### Calculated work function, density of states near the Fermi level and surface energy of films that contain boron

For this numerical experiment the work function, density of states near the Fermi level and surface energy of 7 films that contain boron were calculated with PBEsol, using Quantum ESPRESSO 7.5, and the results are collected in the following table.

| crystal | crystal structure | film | work function (eV) | DOS within 0.2 eV of the Fermi level (states/eV per atom) | surface energy (J/m²) |
|---|---|---|---|---|---|
| TiB2(11-20) | P6/mmm | 9.1 Å | 4.64 | 0.458 | 4.434 |
| WMoB4(11-20) | R3m | 4.5 Å | 5.04 | 0.255 | 3.292 |
| CoNiB(010) | Ima2 | 9.8 Å | 4.39 | 0.937 | 3.247 |
| ZrBeB(11-20) | P-6m2 | 6.8 Å | 3.69 | 0.636 | 3.144 |
| Fe2B(101) | I4/mcm | 8.0 Å | 4.41 | 0.792 | 3.132 |
| OsB2(100) | Pmmn | 7.2 Å | 5.22 | 0.320 | 2.914 |
| MgAlB4(100) | Immm | 6.1 Å | 4.65 | 0.292 | 2.716 |

Within the table, OsB2(100) has the largest work function, at 5.22 eV, while ZrBeB(11-20) has the smallest, at 3.69 eV. The density of states near the Fermi level and the work function broadly move in opposite directions, so that crystals whose density of states near the Fermi level is higher usually have a smaller work function. One pair that departs from this trend is CoNiB(010) and ZrBeB(11-20). Although the density of states near the Fermi level of CoNiB(010) is higher (0.937 states/eV per atom compared with 0.636 states/eV per atom), its work function of 4.39 eV is larger than the 3.69 eV found for ZrBeB(11-20).